Listed here are 16 single layers together with their mean nearest-neighbour distance and energy above the bulk, each obtained from a MACE-MPA-0+D3(BJ) calculation in MACE 0.3.16.

| crystal | mean nearest-neighbour distance (Å) | energy above the bulk (J/m²) |
|---|---|---|
| Bi2Sb2Te4SeS | 2.94 | 0.443 |
| In8Te2Se5S | 2.67 | 0.293 |
| ZrSnS4 | 2.58 | 0.447 |
| Hf4Se3S5 | 2.57 | 0.421 |
| GaIn2Se2S | 2.55 | 0.282 |
| WSe2 | 2.54 | 0.495 |
| Mo3Te2S4 | 2.48 | 0.524 |
| WMoSe3S | 2.48 | 0.487 |
| Mo4Te2SeS5 | 2.47 | 0.507 |
| WMoSe2S2 | 2.45 | 0.508 |
| W2MoSe2S4 | 2.44 | 0.529 |
| PtSnS4 | 2.44 | 0.485 |
| Al2SeS | 2.39 | 0.171 |
| Ga4SeS3 | 2.37 | 0.316 |
| NbBr2O | 2.26 | 0.280 |
| BiAsN2F2 | 1.84 | 0.406 |

Among these crystals, Bi2Sb2Te4SeS has the largest mean nearest-neighbour distance, at 2.94 Å, and BiAsN2F2 the smallest, at 1.84 Å. For the crystals listed, the energy above the bulk and the mean nearest-neighbour distance appear to be unrelated in any clear way.